**Crystals of space group Cm compared by formation energy, shear modulus, maximum zone-centre phonon frequency without LO shift and density**

Each row of the table belongs to one of 13 crystals of space group Cm and gives formation energy, shear modulus, maximum zone-centre phonon frequency without LO shift and density, calculated with SevenNet-l3i5+D3(BJ) in SevenNet 0.13.0.

```
crystal       formation energy (eV/atom)  shear modulus (GPa)  max. phonon at Γ, no LO shift (cm⁻¹)  density (g/cm³)
AlInO3                             -2.21                 60.7                                   759             5.63
NaLi7O4                            -1.84                 47.3                                   646             2.17
SiGe2P3                            -0.05                 19.2                                   465             3.70
AlInS3                             -0.89                 26.0                                   432             3.83
AlInSe3                            -0.63                 19.8                                   366             5.23
HfSn2Se5S                          -0.73                 17.1                                   287             6.22
Al2GaIn3Sb6                        -0.05                 14.1                                   287             5.22
GaIn2Se2S                          -0.54                 11.3                                   282             4.97
Ga6TeSe5                           -0.51                 13.4                                   277             5.08
Ga3In5Te3Se5                       -0.40                 10.3                                   257             5.39
ScInTe3                            -0.72                  9.1                                   230             6.12
Sb6Te6Se2S                         -0.18                 16.2                                   201             6.46
Bi2Sb2Te3Se3                       -0.26                 15.5                                   166             7.03
```

Of the crystals in the table, AlInO3 has the highest shear modulus, 60.7 GPa, and ScInTe3 the lowest shear modulus, 9.1 GPa. In most cases, the shear modulus is higher where the maximum zone-centre phonon frequency without LO shift is higher. Compare GaIn2Se2S with Sb6Te6Se2S: GaIn2Se2S has the higher maximum zone-centre phonon frequency without LO shift, 282 cm⁻¹ against 201 cm⁻¹, and still its shear modulus (11.3 GPa) is lower than that of Sb6Te6Se2S (16.2 GPa). The same kind of exception occurs for Ga3In5Te3Se5 against Bi2Sb2Te3Se3. With 257 cm⁻¹, Ga3In5Te3Se5 has the higher maximum zone-centre phonon frequency without LO shift of the two (166 cm⁻¹ for Bi2Sb2Te3Se3), while its shear modulus of 10.3 GPa is lower than the 15.5 GPa of Bi2Sb2Te3Se3.